The workflow computed minimum optical phonon frequency and lattice parameter a for 20 crystals of space group Fm-3m that contain oxygen. It used MACE-MPA-0 as the method and MACE as the program. The results are collected in the following table.

<table>
<tr><th>crystal</th><th>min. optical phonon at Γ (cm⁻¹)</th><th>a (Å)</th></tr>
<tr><td>Ba2ZnTeO6</td><td>110.80</td><td>8.29</td></tr>
<tr><td>Ba2ZnSeO6</td><td>102.49</td><td>8.11</td></tr>
<tr><td>TiSiPb2O6</td><td>50.75</td><td>7.73</td></tr>
<tr><td>Sr2TiGeO6</td><td>32.46</td><td>7.78</td></tr>
<tr><td>Ba2FeBiO6</td><td>−37.20</td><td>8.40</td></tr>
<tr><td>Ba2TiMoO6</td><td>−91.57</td><td>8.19</td></tr>
<tr><td>Ba2YNbO6</td><td>−93.36</td><td>8.56</td></tr>
<tr><td>CsLaTa2O6</td><td>−97.33</td><td>8.20</td></tr>
<tr><td>NbSnPb2O6</td><td>−164.48</td><td>8.25</td></tr>
<tr><td>Sr2ZrHfO6</td><td>−171.41</td><td>8.34</td></tr>
<tr><td>BaCaHf2O6</td><td>−177.79</td><td>8.31</td></tr>
<tr><td>ScPb2BiO6</td><td>−181.68</td><td>8.37</td></tr>
<tr><td>La2ScTiO6</td><td>−202.32</td><td>8.00</td></tr>
<tr><td>Sr2LaZrO6</td><td>−211.72</td><td>8.81</td></tr>
<tr><td>Ca2TiSnO6</td><td>−222.33</td><td>7.95</td></tr>
<tr><td>Ca2RuBiO6</td><td>−247.66</td><td>8.38</td></tr>
<tr><td>KZr2AlO6</td><td>−252.85</td><td>8.37</td></tr>
<tr><td>TiGe2SnO6</td><td>−254.19</td><td>7.93</td></tr>
<tr><td>MgGe2TeO6</td><td>−262.51</td><td>7.86</td></tr>
<tr><td>ScCd2SbO6</td><td>−270.89</td><td>8.04</td></tr>
</table>

The minimum optical phonon frequency does not follow the lattice parameter a in any clear way here. The lattice parameter a is largest for Sr2LaZrO6 (8.81 Å) and smallest for TiSiPb2O6 (7.73 Å). The mean lattice parameter a is 7.86 Å for the 3 crystals that contain germanium and 8.25 Å for all others. Negative entries in the phonon table denote imaginary frequencies. An imaginary frequency means the structure is not stable in this form.